**Energy above the bulk and band gap for a set of sheets that contain platinum**

Calculations with GPAW at the PBE+D3(BJ) level furnish the energy above the bulk and band gap of the 10 sheets that contain platinum collected in the following table.

| crystal | form | energy above the bulk (J/m²) | band gap (eV) |
|---|---|---|---|
| HfPtS4 | 3 layers | 0.4 | 0.824 |
| NiPtO4 | single layer | 0.4 | 0.617 |
| HfPt2S6 | 2 layers | 0.4 | 1.216 |
| PtSn2Se4S2 | single layer | 0.4 | 1.001 |
| ZrPtSe2S2 | single layer | 0.5 | 0.513 |
| HfPtTeSe3 | 2 layers | 0.5 | 0.000 |
| HfPtTe2Se2 | single layer | 0.5 | 0.000 |
| PtSiTeSe2S | 2 layers | 0.5 | 0.384 |
| PtSe2 | 5 layers | 0.7 | 0.000 |
| Pt2TeS | 4 layers | 1.0 | 0.000 |

For the other crystals the mean band gap is 0.695 eV, while for the 4 that contain tellurium it is 0.096 eV. There is a general tendency for the energy above the bulk to be lower in those crystals whose band gap is larger.